For 14 crystals that contain tellurium, the density, minimum direct gap and mean nearest-neighbour distance given below were obtained from PBE calculations performed with GPAW.

| crystal | density (g/cm³) | minimum direct gap (eV) | mean nearest-neighbour distance (Å) |
|---|---|---|---|
| Zn2TeS (P-4m2) | 4.9 | 0.915 | 2.4698 |
| Y2TeO2 (I4/mmm) | 5.8 | 2.240 | 2.4839 |
| Zn4TeSe3 (Cm) | 5.2 | 0.818 | 2.4978 |
| Ge2As2Te4S (Cm) | 5.4 | 0.178 | 2.5976 |
| Ge2TeS (Cm) | 5.2 | 0.699 | 2.6006 |
| Zn2HgTe2Se (I-4m2) | 6.2 | 0.160 | 2.6352 |
| Ge8Te3Se2S3 (C2/m) | 5.4 | 0.198 | 2.6938 |
| Cd4Te2SeS (P3m1) | 5.3 | 0.153 | 2.6953 |
| Mg2TeS (P4/mmm) | 3.8 | 1.244 | 2.8078 |
| Mg4HgTe5 (Imm2) | 4.5 | 1.409 | 2.8198 |
| CsScTeSe (Pmm2) | 3.6 | 1.688 | 2.8815 |
| CdPbTeS (R3m) | 7.2 | 0.886 | 2.9257 |
| InTlTe2 (I4/mcm) | 6.9 | 0.702 | 3.0505 |
| K6CdTe4 (P6_3mc) | 3.1 | 1.672 | 3.2393 |

Among the crystals considered, K6CdTe4 has the largest mean nearest-neighbour distance (3.2393 Å) and Zn2TeS the smallest (2.4698 Å). The minimum direct gap and the mean nearest-neighbour distance appear to be unrelated in this table.